# Crystals that contain aluminium and their band gaps

The table holds calculated band gaps. It covers 12 crystals that contain aluminium. The calculations used GLLB-SC in GPAW. The atomic positions and cells were relaxed with r2SCAN before this step. Mean atomic mass comes from the chemical formula alone, not from the calculations.

| crystal | structure | mean atomic mass (u) | band gap (eV) |
|---|---|---|---|
| AlBN2 | Pmn2_1 | 16 | 6.96 |
| AlPO4 | I-4 | 20 | 10.38 |
| AlF3 | R-3c | 21 | 13.71 |
| AlAgS2 | P3m1 | 50 | 3.15 |
| AlGa3As2P2 | Cm | 56 | 2.06 |
| Al2CdSe4 | I-4 | 69 | 3.63 |
| Al2BSb3 | I-4m2 | 72 | 0.25 |
| AlInAs2 | R3m | 73 | 1.30 |
| AlAgSe2 | I-42d | 73 | 2.58 |
| AlSb | zinc blende | 74 | 2.06 |
| Al5GaSb6 | Cm | 78 | 1.49 |
| GaAlSb2 | P-4m2 | 85 | 0.82 |

- Of all entries, AlF3 has the largest band gap: 13.71 eV. At the other end is Al2BSb3, with 0.25 eV.
- As a rule, the mean atomic mass is lower where the band gap is larger. The rule is not strict.
- Not every pair fits. For AlSb the band gap is 2.06 eV and the mean atomic mass is 74 u. For Al2BSb3 they are 0.25 eV and 72 u. The mean atomic mass of AlSb is higher, although its band gap is larger.
- Likewise, the band gap of AlF3, 13.71 eV, is larger than that of AlBN2, 6.96 eV. The mean atomic mass of AlF3 is higher, however: 21 u compared with 16 u.
- For the 4 crystals that contain antimony, the band gap averages 1.16 eV. The remaining crystals average 5.47 eV.